### Computed maximum gap near the Fermi level and defect formation energy for point defects in crystals that contain germanium

Runs in VASP with PBE gave the maximum gap near the Fermi level and defect formation energy of the 8 point defects in crystals that contain germanium listed in the table.

```
crystal    crystal structure                                             defect  max. gap near the Fermi level (eV)  defect formation energy (eV)
Si2GeN4                   Cc                 N-on-Ge antisite, cell of 28 atoms                                0.69                         6.863
SiGe5N8                  I-4         Ge vacancy (site 1 of 2), cell of 27 atoms                                1.21                         7.585
SiGe                    Pmma                Si-on-Ge antisite, cell of 32 atoms                                0.31                        -0.033
Zn2GeSnN4                 Pc          N vacancy (site 1 of 4), cell of 31 atoms                                1.35                         1.812
GeC                   P6_3mc   C-on-Ge antisite (site 1 of 3), cell of 36 atoms                                1.87                         3.413
SiGe3O8                   C2          O vacancy (site 4 of 4), cell of 23 atoms                                3.65                         2.962
Si4Ge                   C2/m  Ge-on-Si antisite (site 1 of 4), cell of 30 atoms                                0.70                        -0.011
MgGeO3                   R32                Ge-on-Mg antisite, cell of 40 atoms                                1.98                         5.204
```

No clear relation between the defect formation energy and the maximum gap near the Fermi level was seen in this table. The maximum gap near the Fermi level was largest for the O vacancy in SiGe3O8 (3.65 eV) and smallest for the Si-on-Ge antisite in SiGe (0.31 eV). Energies of the neutral defects were referenced to the pure elements, with which atoms were exchanged.